### Calculated lattice parameter a, bulk modulus and lattice parameter b of crystals of space group Pm

Values of lattice parameter a, bulk modulus and lattice parameter b are given for 10 crystals of space group Pm. All were calculated with Stillinger-Weber in LAMMPS.

| crystal | a (Å) | bulk modulus (GPa) | b (Å) |
|---|---|---|---|
| Cd2Hg2Te3S | 6.344 | 47.57 | 4.47 |
| Cd3Hg3Te4S2 | 7.638 | 48.06 | 4.41 |
| Zn2Hg2Te3Se | 7.580 | 51.77 | 4.37 |
| Cd2Hg2TeSe3 | 7.148 | 49.59 | 4.34 |
| Zn2Hg4Te3SeS2 | 7.367 | 56.88 | 4.25 |
| Cd2Hg2Se3S | 6.956 | 54.94 | 4.24 |
| Zn2Cd2Te2SeS | 7.355 | 60.97 | 4.23 |
| Zn5CdHg2Se8 | 7.114 | 62.99 | 4.11 |
| Zn8Cd2TeSe4S5 | 6.965 | 76.42 | 4.03 |
| Zn3Cd2HgS6 | 6.847 | 75.22 | 4.00 |

Of all entries, Cd2Hg2Te3S has the largest lattice parameter b, 4.47 Å, and Zn3Cd2HgS6 the smallest lattice parameter b, 4.00 Å. The table shows a tendency for the bulk modulus to be lower in crystals whose lattice parameter b is larger. The tendency does not hold in every case. Compare Zn2Hg2Te3Se and Cd2Hg2TeSe3: the former has the larger lattice parameter b (4.37 Å against 4.34 Å), but its bulk modulus is higher (51.77 GPa against 49.59 GPa). Splitting the table into the 6 crystals that contain zinc and the rest gives a mean lattice parameter b of 4.17 Å for the first group and 4.37 Å for the second.